# Crystals of four elements, calculated volume per atom and density of states near the Fermi level

The following table contains calculated volume per atom and density of states near the Fermi level for 11 crystals of four elements. The calculations used PBEsol as implemented in SIESTA 5.4.2. Calculations of this kind do not establish whether all of these crystals can be synthesized, and some of them exist only hypothetically.

| crystal | volume per atom (Å³) | DOS within 0.2 eV of the Fermi level (states/eV per atom) |
|---|---|---|
| CdSnTeSe (R3m) | 27.126 | 0.15 |
| In4Te2SeS (I-4m2) | 26.910 | 0.43 |
| Y2PTe2S (P-3m1) | 23.718 | 0.84 |
| Sr3Zr3Co2Ni2 (Cm) | 22.365 | 1.03 |
| AlIn2As2N (P3m1) | 22.112 | 0.11 |
| GaB3Sb2As2 (P3m1) | 18.244 | 0.04 |
| Li4InAgSn2 (R-3m) | 17.738 | 0.31 |
| Y2Ni3PCl (R3m) | 16.710 | 0.46 |
| Hf2CoRu2Si4 (Imm2) | 15.416 | 0.43 |
| PdPt3Si3Ge (Pm) | 15.253 | 0.25 |
| MgCuNCl (I-4m2) | 13.316 | 0.63 |

The largest and smallest values of the volume per atom are those of CdSnTeSe (27.126 Å³) and MgCuNCl (13.316 Å³). The values show no systematic dependence of the density of states near the Fermi level on the volume per atom.